# Computed maximum shift of a host atom and density of states near the Fermi level for point defects in crystals that contain carbon

The 9 point defects in crystals that contain carbon in the table were treated with r2SCAN in VASP, and their maximum shift of a host atom and density of states near the Fermi level are given as calculated.

| crystal | crystal structure | defect | max. shift of a host atom (Å) | DOS within 0.4 eV of the Fermi level (states/eV per atom) |
|---|---|---|---|---|
| Si4GeSn2C5 | Pm | C-on-Sn antisite (4-fold site), cell of 24 atoms | 0.503 | 0.1 |
| Hf2Nb2PC2N | I4/mmm | P vacancy, cell of 31 atoms | 0.133 | 0.4 |
| NbSi2C3 | I-4m2 | Cu interstitial, cell of 31 atoms | 0.269 | 0.3 |
| HfNbC2 | R-3m | O interstitial, cell of 29 atoms | 0.238 | 0.2 |
| V2AlC | P6_3/mmc | N interstitial, cell of 33 atoms | 0.151 | 0.5 |
| W2C | P-31m | C vacancy (site 1 of 2), cell of 26 atoms | 0.052 | 0.5 |
| SiGe2C | P-4m2 | Ge-on-Si antisite, cell of 32 atoms | 0.030 | 0.1 |
| TaSiC2 | R3m | Li interstitial, cell of 29 atoms | 0.634 | 0.3 |
| Hf4CN3 | R-3m | Hf vacancy (next to 6 N), cell of 31 atoms | 0.113 | 0.2 |

Among these crystals, the maximum shift of a host atom is largest for the Li interstitial in TaSiC2 (0.634 Å) and smallest for the Ge-on-Si antisite in SiGe2C (0.030 Å). Across the table, the maximum shift of a host atom varies without evident dependence on the density of states near the Fermi level. Crystals that contain silicon, 4 in number, average 0.359 Å in maximum shift of a host atom, while the remainder average 0.137 Å.